**Volume per atom and bulk modulus, calculated for crystals that contain indium**

Using MACE-MPA-0 in MACE, the volume per atom and bulk modulus were calculated for 15 crystals that contain indium, and the results are tabulated below.

| crystal | structure | volume per atom (Å³) | bulk modulus (GPa) |
|---|---|---|---|
| AlInPt6 | P4/mmm | 15.896 | 204 |
| AlIn5Ni3 | P3m1 | 19.458 | 74 |
| AlGaIn2Se6 | Cm | 25.436 | 46 |
| AlGaInSb2As | C2 | 29.618 | 49 |
| In3SbAs2 | Cm | 31.833 | 46 |
| Sc6InN7 | C2/m | 11.653 | 186 |
| Ga3InSbAs2P | Pmm2 | 25.809 | 58 |
| Al4GaInN6 | Cm | 11.625 | 174 |
| CaIn | CsCl type | 28.946 | 31 |
| Al5InAs3P3 | Cm | 22.806 | 84 |
| AlInO3 | R-3 | 10.809 | 186 |
| YAlInN3 | P3m1 | 12.091 | 166 |
| Sc3InO | Pm-3m | 17.956 | 93 |
| AlIn3N4 | P3m1 | 14.737 | 131 |
| AlGa3InAs4N | Cm | 21.605 | 69 |

Of all the entries, AlInPt6 has the highest bulk modulus, at 204 GPa. The lowest bulk modulus, 31 GPa, is found for CaIn. On the whole, the volume per atom falls as the bulk modulus rises. AlInPt6 and Al4GaInN6 run against this: AlInPt6 has the higher bulk modulus (204 GPa against 174 GPa), yet its volume per atom is larger, 15.896 Å³ against 11.625 Å³.